Using VASP with PBE+D3(BJ), the formation energies were calculated for 12 crystals that contain tin, and the table below presents them side by side. The column for mean atomic mass stands apart from the rest, because it is determined by the formula rather than obtained from the calculations.

```
crystal	structure	formation energy (eV/atom)	mean atomic mass (u)
Ba2SrSnH8	P4mm	-0.34	41
Mg3Sn5O8	P4mm	-1.71	50
ZnSnO2	Imma	-1.18	54
ZrSn3S8	C2/m	-0.78	59
NbReSn2S8	Pmm2	-0.46	64
CdSnO2	Amm2	-1.14	66
ReSn3S8	P-6m2	-0.24	67
MoSnSe3S	Cm	-0.31	81
InCuSn	I4mm	0.09	99
PtSn2Te3SeS2	P3m1	-0.27	106
HfSn3Te8	P2/m	-0.27	130
PtSnTe4	C2/m	-0.25	137
```

On the whole, the formation energy and the mean atomic mass rise together: where the formation energy is higher, the mean atomic mass is mostly higher too, with some exceptions. A counterexample is provided by Ba2SrSnH8, whose formation energy of -0.34 eV/atom is higher than the -1.14 eV/atom of CdSnO2, while its mean atomic mass (41 u) is nevertheless lower than the 66 u of CdSnO2.

ReSn3S8 and PtSn2Te3SeS2 also do not follow the pattern, since ReSn3S8 has the higher formation energy of the two, -0.24 eV/atom to -0.27 eV/atom, while its mean atomic mass of 67 u is lower than the 106 u of PtSn2Te3SeS2. A mean formation energy of -1.34 eV/atom is found for the 3 crystals that contain oxygen, against -0.31 eV/atom for all the rest.